## Computed volume per atom and density, crystals that contain gallium

Scope: 16 crystals that contain gallium. Quantities: volume per atom and density. Method: PBE, run in Quantum ESPRESSO 7.5. The mean atomic mass is given for reference. It comes from the formula, not from the calculations.

```
crystal     structure  volume per atom (Å³)  density (g/cm³)  mean atomic mass (u)
GaCu             P3m1                 14.50              7.6                 66.63
AlGaIn2O4       P-6m2                 12.64              6.4                 48.79
ScAlGa2O6         R-3                 10.16              5.0                 30.74
Ga3AsN2          Imm2                 14.99              5.8                 52.02
GaAl3N4         Pm-3m                  8.78              4.9                 25.84
Ga2InN3          Immm                 10.88              7.5                 49.38
LaAlGaAu3        P2/m                 20.37             11.2                137.75
Ga4B3P7            Cm                 16.50              3.8                 37.72
Al3GaAs2N2       Cmm2                 16.32              4.2                 41.07
GaB4PN4           R3m                  8.21              4.0                 20.00
V12Ga3Si         Fm-3                 13.57              6.5                 53.03
Al3GaAs3P        Amm2                 22.84              3.7                 50.80
AlGa5PN5           Cm                 12.91              5.1                 39.72
Zn2Ga2Au         Ccc2                 18.14              8.6                 93.44
GaP           WC type                 17.93              4.7                 50.35
Ga3AlN4        Pmc2_1                 11.48              5.3                 36.52
```

Al3GaAs3P has the largest volume per atom in the table, 22.84 Å³, and GaB4PN4 the smallest, 8.21 Å³. Crystals with a larger volume per atom mostly have a higher mean atomic mass as well. Compare Ga4B3P7 and Ga2InN3. The volume per atom is 16.50 Å³ for Ga4B3P7 and 10.88 Å³ for Ga2InN3, and the mean atomic mass is 37.72 u for Ga4B3P7 and 49.38 u for Ga2InN3. The crystal with the larger volume per atom thus has the lower mean atomic mass, against the tendency. Another deviation occurs between GaP and GaCu. The volume per atom is larger for GaP (17.93 Å³) than for GaCu (14.50 Å³), whereas the mean atomic mass is lower for GaP (50.35 u) than for GaCu (66.63 u).